For 8 crystals of space group Cm that contain sulfur, the table gives the density and mean nearest-neighbour distance as calculated with PET-MAD-S 1.6+D3(BJ). The calculations were run in UPET 0.3.1. The mean atomic mass in the table is not a result of the calculations. It follows directly from the formula.

```
crystal,mean atomic mass (u),density (g/cm³),mean nearest-neighbour distance (Å)
GaInS3,56,4.4,2.390
Zn5PbSe3S3,72,5.2,2.388
Mo4Se5S3,73,6.1,2.453
Hf2TiSe3S3,82,6.0,2.522
Cd5PbSe3S3,92,5.5,2.575
Bi2Sb2Te3S3,114,6.4,2.806
Bi2Sb2Te2Se3S,119,6.6,2.817
Hg5PbSe3S3,129,7.5,2.595
```

The mean nearest-neighbour distance ranges from 2.388 Å for Zn5PbSe3S3 to 2.817 Å for Bi2Sb2Te2Se3S. Looking down the columns, the crystals with the larger mean nearest-neighbour distance usually also have the higher mean atomic mass. This does not hold for GaInS3 and Zn5PbSe3S3. Although GaInS3 has a larger mean nearest-neighbour distance, 2.390 Å against 2.388 Å, its mean atomic mass of 56 u is lower than the 72 u of Zn5PbSe3S3. The mean nearest-neighbour distance rises steadily along the series Zn5PbSe3S3 2.388 Å, Cd5PbSe3S3 2.575 Å, Hg5PbSe3S3 2.595 Å, in which one element descends its group of the periodic table.